The table lists the density of states near the Fermi level, work function and mean nearest-neighbour distance of 7 films with (100) faces. All values were calculated with PBEsol in Quantum ESPRESSO.

| crystal | crystal structure | film | DOS within 0.2 eV of the Fermi level (states/eV per atom) | work function (eV) | mean nearest-neighbour distance (Å) |
|---|---|---|---|---|---|
| TaMo(100) | Cmmm | 11.2 Å | 1.16 | 3.996 | 2.677 |
| ZrHf2Si3(100) | – | 10 Å, Zr at the surface | 0.56 | 2.732 | 2.545 |
| Al4CuRu(100) | I422 | 5.9 Å | 0.71 | 4.254 | 2.477 |
| Ti3AlSi2(100) | – | 10 Å, Al at the surface | 0.68 | 3.388 | 2.468 |
| PdSe2(100) | Pa-3 | 9.3 Å | 0.41 | 4.816 | 2.451 |
| LaNi2As2(100) | P4/nmm | 4.2 Å | 0.59 | 4.026 | 2.428 |
| TiRuO4(100) | P-42_1m | 9.3 Å | 0.69 | 6.356 | 1.870 |

Crystals with a larger work function mostly have a smaller mean nearest-neighbour distance. TaMo(100) and ZrHf2Si3(100) break the tendency. With 3.996 eV, the work function of TaMo(100) is larger than the 2.732 eV of ZrHf2Si3(100). Its mean nearest-neighbour distance, 2.677 Å, is larger than the 2.545 Å of ZrHf2Si3(100). The work function is largest for TiRuO4(100) and smallest for ZrHf2Si3(100). The values are 6.356 eV and 2.732 eV.